**Table of substitution energy and change in volume per atom for point defects in crystals that contain silicon**

For 18 point defects in crystals that contain silicon, the substitution energy and change in volume per atom were computed with r2SCAN+D3(BJ) using the unnamed code, and the results are collected in the following table.

| crystal | crystal structure | defect | substitution energy (eV) | change in volume (%) |
|---|---|---|---|---|
| SiC | zinc blende | Au-doped, cell of 54 atoms | 6.5 | 1.5 |
| Cd2SiGeO6 | R3 | Ga-doped, cell of 40 atoms | 4.6 | 1.6 |
| Si2GeN4 | Imma | C-doped, cell of 28 atoms | 4.0 | 1.2 |
| SiB3 | Imma | Bi-doped, cell of 64 atoms | 2.9 | 2.2 |
| Si3N4 | I-43d | Ce-doped, cell of 56 atoms | 1.9 | 3.2 |
| CdCu2SiS4 | Pmn2_1 | As-doped, cell of 32 atoms | 1.9 | 1.1 |
| ZnCu2SiS4 | Pmn2_1 | Ga-doped, cell of 32 atoms | 1.7 | 1.2 |
| Si2SnC3 | Cm | Al-doped, cell of 24 atoms | 1.1 | 1.1 |
| CdSiAs2 | I-42d | Se-doped, cell of 32 atoms | 0.6 | 0.8 |
| RuSi | P2_13 | Tc-doped, cell of 32 atoms | 0.4 | 0.2 |
| Ti2SiGe | Pmmm | Ga-doped, −1.2% biaxial strain in the (100) plane, cell of 32 atoms | 0.1 | 0.2 |
| In2Si2O7 | C2/m | Ga-doped, cell of 44 atoms | 0.0 | -2.0 |
| Si3SnC4 | P-43m | Ga-doped, cell of 64 atoms | -0.2 | -0.8 |
| SiSe2 | Ibam | V-doped, cell of 36 atoms | -0.3 | -0.2 |
| Ta2Si | I4/mcm | Ti-doped, cell of 24 atoms | -0.3 | -0.3 |
| BaSi2 | P4_332 | As-doped, cell of 24 atoms | -0.4 | 1.1 |
| SiTe2 | CdI2 type | I-doped, cell of 54 atoms | -0.7 | 0.7 |
| SiGeSn2O8 | Imm2 | Al-doped, cell of 48 atoms | -1.9 | -1.7 |

- The smallest change in volume per atom was calculated for Ga-doped In2Si2O7, -2.0 %, whereas Ce-doped Si3N4 reaches the largest change in volume per atom in the set, 3.2 %.
- In general, the substitution energy is higher where the change in volume per atom is larger.
- A counterexample is I-doped SiTe2, whose change in volume per atom (0.7 %) is larger than that of Ga-doped In2Si2O7 (-2.0 %) but whose substitution energy (-0.7 eV) is lower than the value for Ga-doped In2Si2O7 (0.0 eV).
- A further exception is found for As-doped BaSi2 and Tc-doped RuSi: As-doped BaSi2 has the larger change in volume per atom (1.1 % against 0.2 %), yet its substitution energy is lower than that of Tc-doped RuSi (-0.4 eV against 0.4 eV).
- Separating the 3 crystals that contain oxygen from the others gives mean changes in volume per atom of -0.7 % and 0.9 %, respectively.